## Elastic constant C44, elastic constant C13, transverse speed of sound and volume per atom of crystals that contain cadmium

We calculated the elastic constant C44, elastic constant C13, transverse speed of sound and volume per atom of 8 crystals that contain cadmium with PBE, using VASP. The results are listed below.

```
crystal     structure  C44 (GPa)  C13 (GPa)  transverse speed of sound (km/s)  volume per atom (Å³)
MgZnCdS3         P3m1       18.0       37.9                               2.4                 23.05
MgZn2Cd2S5        R3m       18.6       38.8                               2.4                 23.09
ZnCd2S3          P3m1       17.5       38.6                               2.1                 24.07
CaCd2As2        P-3m1       25.8       27.2                               2.3                 24.81
Zn2CdSe3         P3m1       18.5       32.0                               2.0                 25.64
CdHg2S3          P3m1       13.7       35.1                               1.6                 26.72
HgCdSe2           R3m       12.4       29.5                               1.5                 30.33
CdHg4Te5        I-4m2       18.6       29.1                               1.4                 36.77
```

The volume per atom ranges from 23.05 Å³ for MgZnCdS3 to 36.77 Å³ for CdHg4Te5. Compared pair by pair, the crystal whose transverse speed of sound is higher usually has the smaller volume per atom.

The tendency does not hold for CaCd2As2 and ZnCd2S3. Although CaCd2As2 has a higher transverse speed of sound (2.3 km/s against 2.1 km/s), its volume per atom of 24.81 Å³ is larger than the 24.07 Å³ of ZnCd2S3. Averaged over the 3 crystals that contain mercury, the volume per atom is 31.27 Å³. For the rest it is 24.13 Å³.